### Calculated elastic constant C44 and volume per atom of crystals with the rock-salt structure

The following values of the elastic constant C44 and volume per atom refer to 9 crystals with the rock-salt structure and were obtained from optB88-vdW calculations performed with VASP 6.6.1.

\begin{tabular}{lrr}
\hline
crystal & C44 (GPa) & volume per atom (Å³) \\
\hline
TiN & 165 & 9.563 \\
YBi & 21 & 31.487 \\
YN & 125 & 14.661 \\
LaBi & 17 & 36.586 \\
HfB & 58 & 14.137 \\
InN & 118 & 13.001 \\
HfC & 172 & 12.550 \\
ScN & 167 & 11.427 \\
ScBi & 22 & 27.183 \\
\hline
\end{tabular}

- The elastic constant C44 and the volume per atom tend to move in opposite directions: where the elastic constant C44 is higher, the volume per atom is mostly smaller.
- The tendency does not hold for HfC and TiN. With an elastic constant C44 of 172 GPa, HfC exceeds TiN (165 GPa) in this respect, but its volume per atom of 12.550 Å³ is larger than that of TiN, which is 9.563 Å³.
- In the series ScBi 27.183 Å³, YBi 31.487 Å³, LaBi 36.586 Å³, in which one element is replaced by the next member of its group, the volume per atom increases at every step.